Calculated change in volume per atom and maximum atomic spin moment for point defects in crystals that contain oxygen

Listed here are 10 point defects in crystals that contain oxygen with their change in volume per atom and maximum atomic spin moment, as calculated with revTPSS in VASP.

| crystal | crystal structure | defect | change in volume (%) | max. spin moment of an atom (μB) |
|---|---|---|---|---|
| ZrO2 | Ccce | 25% N, −3.6% biaxial strain in the (110) plane | 2.6 | 0.46 |
| Hf2SiSnO8 | I-4m2 | In-doped, cell of 48 atoms | 2.4 | 0.09 |
| Li4H8Br3ClO4 | Pm | 25% Ni | -2.2 | 0.93 |
| SrTiO3 | P4/mmm | 16.7% N, +1% biaxial strain in the (001) plane | 1.6 | 0.52 |
| ZnCdSiO4 | I2_12_12_1 | P-doped, cell of 28 atoms | 4.0 | 0.34 |
| CaO | rock salt | 12.5% Ge | 11.9 | 0.71 |
| KIO3 | P1 | 25% Si | 0.3 | 0.14 |
| CdSb2O6 | P-31m | Sn-doped, cell of 27 atoms | 0.2 | 0.09 |
| ScBO3 | R-3c | Ge-doped, cell of 40 atoms | 2.1 | 0.34 |
| SrSnO3 | Imma | 16.7% P | 15.0 | 0.35 |

Between change in volume per atom and maximum atomic spin moment there is no evident link in these data.